### The ionisation energy, electron affinity, layer spacing and band gap of sheets that contain sulfur

Calculations with vdW-DF-cx in SIESTA supplied the ionisation energy, electron affinity, layer spacing and band gap of the 6 sheets that contain sulfur shown in the table.

| crystal | form | ionisation energy (eV) | electron affinity (eV) | layer spacing (Å) | band gap (eV) |
|---|---|---|---|---|---|
| MoS2 | turned 180°, S over a hollow | 5.50 | 4.182 | 6.188 | 1.31 |
| WMoS4 | 2 layers | 5.34 | 4.092 | 6.110 | 1.25 |
| PtSnS4 | 2 layers | 6.14 | 4.967 | 5.329 | 1.17 |
| Ge2SeS | 2 layers | 4.74 | 3.664 | 5.241 | 1.07 |
| HfS2 | 2 layers | 6.37 | 5.312 | 5.792 | 1.05 |
| Sc2Ge2S5 | 2 layers | 5.93 | 4.922 | 15.163 | 1.01 |

Sorting the table by electron affinity gives the same order as sorting it by ionisation energy, with no exceptions. Among the crystals listed, HfS2 has the largest electron affinity, at 5.312 eV, and Ge2SeS the smallest electron affinity, at 3.664 eV.